Table of electron affinity, ionisation energy and minimum direct gap for films with (110) faces

For 6 films with (110) faces we computed the electron affinity, ionisation energy and minimum direct gap with r2SCAN in VASP, and the results are collected in the table. Before these calculations, the structures had already been relaxed with PBEsol.

| crystal | crystal structure | film | electron affinity (eV) | ionisation energy (eV) | minimum direct gap (eV) |
|---|---|---|---|---|---|
| CaH2(110) | fluorite | 5.7 Å | 1.5 | 3.4 | 1.9 |
| GaSb(110) | zinc blende | 8.6 Å | 4.0 | 4.7 | 1.3 |
| CdTe(110) | zinc blende | 13.8 Å | 3.8 | 5.5 | 1.7 |
| GeSn(110) | zinc blende | 6.5 Å, H-capped | 3.5 | 4.8 | 1.5 |
| ZrSiO4(110) | F-43m | 8.8 Å | 4.6 | 6.0 | 1.5 |
| SnC(110) | zinc blende | 8.9 Å, H-capped | 2.6 | 4.7 | 2.1 |

The electron affinity and the minimum direct gap broadly run against each other here. Where the electron affinity is larger, the minimum direct gap is mostly smaller. Compare CdTe(110) with GeSn(110). Although CdTe(110) has a larger electron affinity (3.8 eV versus 3.5 eV), its minimum direct gap is larger (1.7 eV versus 1.5 eV). Among these crystals, GaSb(110) has the smallest minimum direct gap, 1.3 eV, while SnC(110) has the largest minimum direct gap, 2.1 eV.